### Crystals that contain chlorine: effective electron mass and band gap

The effective electron mass and band gap given here for 12 crystals that contain chlorine are computed values. They come from LDA calculations carried out with FLEUR. The geometries used here come from an earlier relaxation with PBE+D3(BJ). The mean atomic mass is not a calculated result. It follows directly from the chemical formula.

```
crystal  structure  mean atomic mass (u)  electron mass (mₑ)  band gap (eV)
Cd2I3Cl       R-3m                   107                0.43            1.7
CdHgCl4       C2/m                    76                0.37            2.1
InAgCl4       C2/m                    61                0.43            1.6
CuSbCl4       C2/m                    55                0.64            0.6
ZnCdCl4       P2/m                    53                0.34            3.4
ZnCdCl4       C2/m                    53                0.34            3.3
ZrNCl         R-3m                    47                0.88            1.7
ZnCl2         R-3m                    45                0.34            3.9
MgZnCl4       C2/m                    39                0.42            4.1
CaCl2         R-3m                    37                0.89            4.9
AlCl3         C2/m                    33                1.00            4.9
MgCl2         R-3m                    32                0.36            5.2
```

Within this set, the effective electron mass does not follow the mean atomic mass in any evident way. Of the crystals listed, 4 contain zinc. These have a mean effective electron mass of 0.36 mₑ, compared with 0.62 mₑ for the remainder.